Computed minimum direct gaps of crystals that contain magnesium

We calculated minimum direct gaps for 13 crystals that contain magnesium. The method was HSE06@PBE and the program was GPAW. The results are collected in the table below. The atomic positions and cell shapes had already been relaxed with PBEsol. The present calculations start from those structures. The mean atomic mass follows from the formula alone. No calculation of the crystal is needed for it.

<table>
<tr><th>crystal</th><th>structure</th><th>mean atomic mass (u)</th><th>minimum direct gap (eV)</th></tr>
<tr><td>MgCd2Te2Se</td><td>Cm</td><td>97.22</td><td>1.835</td></tr>
<tr><td>Mg3Ag2Te4</td><td>P-43m</td><td>88.78</td><td>1.722</td></tr>
<tr><td>Mg3Hg5SeS7</td><td>P3m1</td><td>86.20</td><td>0.819</td></tr>
<tr><td>Mg2Pb2SeS3</td><td>P3m1</td><td>79.77</td><td>2.415</td></tr>
<tr><td>SrMg2Sb2</td><td>P-3m1</td><td>75.95</td><td>2.143</td></tr>
<tr><td>Mg3Te2Se</td><td>I-4m2</td><td>67.85</td><td>2.969</td></tr>
<tr><td>Mg3ZnSe4</td><td>Cmmm</td><td>56.77</td><td>1.513</td></tr>
<tr><td>MgIn2O4</td><td>spinel</td><td>45.42</td><td>3.455</td></tr>
<tr><td>MgZnO2</td><td>Amm2</td><td>30.42</td><td>4.684</td></tr>
<tr><td>Mg6WSO12</td><td>R-3</td><td>27.69</td><td>5.066</td></tr>
<tr><td>MgCdC2O6</td><td>R-3</td><td>25.67</td><td>6.455</td></tr>
<tr><td>Li2MgGeO4</td><td>C2/m</td><td>21.85</td><td>5.279</td></tr>
<tr><td>Mg2SiO4</td><td>Pnma</td><td>20.10</td><td>6.627</td></tr>
</table>

On the whole, a higher mean atomic mass goes with a smaller minimum direct gap in this table. A few crystals may not follow this. Mg2Pb2SeS3 and Mg3ZnSe4 go against this tendency. Mg2Pb2SeS3 has the higher mean atomic mass of the two (79.77 u and 56.77 u), but its minimum direct gap of 2.415 eV is larger than that of Mg3ZnSe4, which is 1.513 eV. It helps to look at a subset. Among the crystals, 6 contain oxygen. Their mean minimum direct gap is 5.261 eV, against 1.917 eV for the remaining ones.